## Films with (100) faces compared by electron affinity, surface energy, minimum direct gap and mean nearest-neighbour distance

We ran r2SCAN+D3(BJ)-ATM calculations in the unnamed plane-wave code for 6 films with (100) faces, and the table gives their electron affinity, surface energy, minimum direct gap and mean nearest-neighbour distance.

\begin{tabular}{lrrrrrr}
\hline
crystal & crystal structure & film & electron affinity (eV) & surface energy (J/m²) & minimum direct gap (eV) & mean nearest-neighbour distance (Å) \\
\hline
GaCuS2(100) & Pmn2\_1 & 5.7 Å & 4.3 & 0.55 & 1.120 & 2.212 \\
SrAlGaSe4(100) & P4/nbm & 15.3 Å & 3.8 & 0.36 & 2.579 & 2.514 \\
ZnAlNO(100) & Pca2\_1 & 5.5 Å & 3.1 & 1.64 & 2.583 & 1.781 \\
BiVO4(100) & I4\_1/amd & 3.7 Å & 4.0 & 0.51 & 3.684 & 1.794 \\
Sr2ZrTiO6(100) & I4/m & 5.6 Å & 1.6 & 1.24 & 4.073 & 2.009 \\
SrCl2(100) & Pnnm & 13.2 Å & 2.0 & 0.36 & 5.786 & 2.850 \\
\hline
\end{tabular}

There is a tendency for the surface energy to be lower in crystals whose mean nearest-neighbour distance is larger. GaCuS2(100) and BiVO4(100) go against this. The mean nearest-neighbour distance is 2.212 Å for GaCuS2(100) and 1.794 Å for BiVO4(100), while the surface energy is 0.55 J/m² for GaCuS2(100) and 0.51 J/m² for BiVO4(100), so GaCuS2(100) has the higher surface energy despite its larger mean nearest-neighbour distance. For the mean nearest-neighbour distance, the two ends of the table are ZnAlNO(100) at 1.781 Å and SrCl2(100) at 2.850 Å. A close match in mean nearest-neighbour distance does not mean a close surface energy: ZnAlNO(100) (1.781 Å, 1.64 J/m²) and BiVO4(100) (1.794 Å, 0.51 J/m²) show this.